**Calculated distance to the site's neighbours, change in volume per atom and density of states near the Fermi level of point defects in crystals that contain tellurium**

This table holds calculated distance to the site's neighbours, change in volume per atom and density of states near the Fermi level for 20 point defects in crystals that contain tellurium. The method was rev-vdW-DF2, run in VASP 6.6.1.

| crystal | crystal structure | defect | mean distance to neighbours (Å) | change in volume (%) | DOS within 0.4 eV of the Fermi level (states/eV per atom) |
|---|---|---|---|---|---|
| MoTe2 | P2_1/m | 12.5% Bi | 2.858 | -0.740 | 0.43 |
| ZrTe2 | CdI2 type | Ta-doped, cell of 27 atoms | 2.832 | -1.411 | 0.40 |
| HfTe2 | CdI2 type | 25% Ta, −2.4% biaxial strain in the (0001) plane | 2.826 | -0.655 | 0.39 |
| NbWTe4 | P-6m2 | Sc-doped, cell of 24 atoms | 2.861 | 1.857 | 0.49 |
| ZrPt2Te3Se3 | Cm | 25% In | 2.884 | 3.216 | 0.36 |
| HfTaTe4 | P2/m | 25% I | 2.926 | 2.815 | 0.63 |
| Cd2TeSe | P4/nmm | 12.5% Ga | 2.968 | -0.920 | 0.27 |
| Pt3TeSe2S3 | Cm | In-doped, cell of 27 atoms | 2.729 | 3.369 | 0.23 |
| TiMo3Te6Se2 | P3m1 | 11.1% Sb | 3.023 | 2.949 | 0.47 |
| GaGe2SbTe5 | P3m1 | 25% In | 3.029 | 1.534 | 0.32 |
| VCoTe4 | P-6m2 | W-doped, cell of 24 atoms | 2.730 | -0.339 | 0.69 |
| PtTe | R-3m | 12.5% P, +1% biaxial strain in the (0001) plane | 2.314 | -0.881 | 0.46 |
| TaMoTeSe3 | P3m1 | Sb-doped, cell of 24 atoms | 2.953 | -1.346 | 0.40 |
| TiTe2 | CdI2 type | 5.56% Bi, −1.6% biaxial strain in the (0001) plane | 2.915 | 0.193 | 0.56 |
| Pt3TeSe4S | Cm | I-doped, cell of 27 atoms | 2.773 | 3.011 | 0.33 |
| WSnTe4 | P-6m2 | 6.25% Sb | 2.763 | -0.970 | 0.51 |
| NbWTe2Se2 | P-6m2 | Sb-doped, cell of 24 atoms | 3.005 | 4.623 | 0.55 |
| TaWTe4 | P-6m2 | 11.1% Sc | 2.850 | 0.620 | 0.51 |
| NbMoTe4 | P-6m2 | W-doped, cell of 24 atoms | 2.746 | 0.137 | 0.45 |
| W2Te3S | Pm | 25% Sb | 2.669 | 2.296 | 0.45 |

The density of states near the Fermi level ranges from 0.23 states/eV per atom for In-doped Pt3TeSe2S3 to 0.69 states/eV per atom for W-doped VCoTe4. Knowing the density of states near the Fermi level of a crystal in this table says little about its distance to the site's neighbours. The mean density of states near the Fermi level is 0.34 states/eV per atom for the 3 crystals that contain sulfur. It is 0.46 states/eV per atom for the remaining ones.